Calculated density, minimum direct gap and minimum optical phonon frequency are given for 10 crystals of space group R-3m. The calculations were done with PBE+D3(BJ) in VASP 6.6.1.

| crystal | density (g/cm³) | minimum direct gap (eV) | min. optical phonon at Γ (cm⁻¹) |
|---|---|---|---|
| HfBrN | 8.28 | 2.407 | 81.80 |
| In2S3 | 4.90 | 0.974 | -81.20 |
| Sb2Te2Se | 6.46 | 0.183 | 49.44 |
| As2S3 | 4.13 | 0.710 | 73.79 |
| Sc2Se3 | 4.66 | 1.716 | 68.12 |
| CaCl2 | 2.26 | 5.549 | 165.49 |
| ZnBr2 | 4.95 | 3.262 | 72.47 |
| HfNCl | 7.49 | 2.526 | 106.79 |
| ZnCl2 | 3.55 | 4.298 | 121.06 |
| ZrNCl | 4.53 | 2.140 | 123.37 |

At the top of the range in minimum optical phonon frequency stands CaCl2, with 165.49 cm⁻¹. At the bottom stands In2S3, with -81.20 cm⁻¹. On the whole, the minimum direct gap is larger in crystals whose minimum optical phonon frequency is higher. The trend is not without exceptions. Against this tendency, the minimum direct gap of ZrNCl (2.140 eV) is smaller than that of ZnBr2 (3.262 eV), although ZrNCl has a higher minimum optical phonon frequency (123.37 cm⁻¹ against 72.47 cm⁻¹). A mean minimum optical phonon frequency of 129.18 cm⁻¹ is obtained for the 4 crystals that contain chlorine. The remaining crystals give 44.07 cm⁻¹. A negative frequency in this table is to be read as an imaginary one. Its presence shows that the structure is not stable in this form.